# Calculated gap between filled and empty levels and maximum shift of a host atom for oxygen vacancies

This table holds the gap between filled and empty levels and maximum shift of a host atom of 18 oxygen vacancies, calculated with r2SCAN in VASP 6.6.1.

```
crystal     crystal structure                                      defect  gap between filled and empty levels (eV)  max. shift of a host atom (Å)
RbNbO3                   Amm2  O vacancy (next to 1 Nb), cell of 29 atoms                                      0.00                           0.50
BaPbO3                   Imma   O vacancy (4-fold site), cell of 29 atoms                                      0.00                           0.44
Ba3MgNb2O9              P-3m1  O vacancy (next to 2 Nb), cell of 29 atoms                                      0.00                           0.07
YNbO4                    P2_1   O vacancy (site 1 of 4), cell of 23 atoms                                      0.26                           0.29
Y2TeO2                 I4/mmm                 O vacancy, cell of 24 atoms                                      0.38                           0.04
BaTi2PbO6                Amm2   O vacancy (site 2 of 4), cell of 29 atoms                                      0.40                           0.24
ZrHfTi2O8                  P2   O vacancy (site 2 of 4), cell of 23 atoms                                      0.54                           0.15
TiO2                 P6_3/mmc   O vacancy (site 1 of 2), cell of 35 atoms                                      1.00                           0.23
In2O3                     R3m   O vacancy (site 2 of 3), cell of 34 atoms                                      1.11                           0.84
YTaSi2O8                  I-4   O vacancy (site 1 of 2), cell of 23 atoms                                      1.54                           0.13
Mg4SiSnO8               F-43m  O vacancy (next to 1 Si), cell of 27 atoms                                      1.83                           0.10
BiSbO4                   Cmmm   O vacancy (2-fold site), cell of 23 atoms                                      1.87                           0.49
MgSe2O5                  Pbcn   O vacancy (site 2 of 3), cell of 31 atoms                                      1.99                           0.18
Mg3Zn5O8                   Pm   O vacancy (site 4 of 8), cell of 31 atoms                                      2.04                           0.25
Zr3SiO8                 P-43m   O vacancy (4-fold site), cell of 47 atoms                                      2.36                           0.17
YTaGe2O8                I-4m2   O vacancy (site 1 of 2), cell of 35 atoms                                      2.93                           0.34
LaYP2O8                 I-4m2   O vacancy (site 1 of 2), cell of 35 atoms                                      4.17                           0.15
BPO4                      I-4                 O vacancy, cell of 29 atoms                                      7.15                           0.51
```

The maximum shift of a host atom ranges from 0.04 Å for the O vacancy in Y2TeO2 to 0.84 Å for the O vacancy in In2O3. The gap between filled and empty levels and the maximum shift of a host atom do not appear to be related in any clear way here. I split the table: the 3 crystals that contain silicon average 0.13 Å in maximum shift of a host atom, the remaining ones 0.31 Å.